I ran vdW-DF-cx calculations in SIESTA 5.4.2 for 8 crystals that contain potassium and collected their band gaps in the table below. Unlike the other columns, the mean atomic mass follows directly from the formula.

```json
[
  {"crystal": "KNO3", "structure": "R3m", "band gap (eV)": 2.78, "mean atomic mass (u)": 20.22},
  {"crystal": "KLiNb2O6", "structure": "R3", "band gap (eV)": 2.64, "mean atomic mass (u)": 32.78},
  {"crystal": "KP3", "structure": "I4/mcm", "band gap (eV)": 0.00, "mean atomic mass (u)": 33.00},
  {"crystal": "K4Br2O", "structure": "I4/mmm", "band gap (eV)": 1.13, "mean atomic mass (u)": 47.46},
  {"crystal": "K4HgP2", "structure": "R-3m", "band gap (eV)": 1.15, "mean atomic mass (u)": 59.85},
  {"crystal": "KSrHfBiO6", "structure": "F-43m", "band gap (eV)": 0.98, "mean atomic mass (u)": 61.02},
  {"crystal": "KPb2", "structure": "cubic Laves", "band gap (eV)": 0.00, "mean atomic mass (u)": 151.17},
  {"crystal": "KPbBi", "structure": "Imma", "band gap (eV)": 0.00, "mean atomic mass (u)": 151.76}
]
```

For KLiNb2O6 I get a mean atomic mass of 32.78 u and for KP3 one of 33.00 u, so nearly the same. Their band gaps, 2.64 eV and 0.00 eV, are clearly apart. As a rule in this table, a higher mean atomic mass goes together with a smaller band gap. K4HgP2 and KP3 go against this. K4HgP2 has the higher mean atomic mass of the two, 59.85 u compared with 33.00 u, but its band gap, 1.15 eV, is larger than the 0.00 eV of KP3.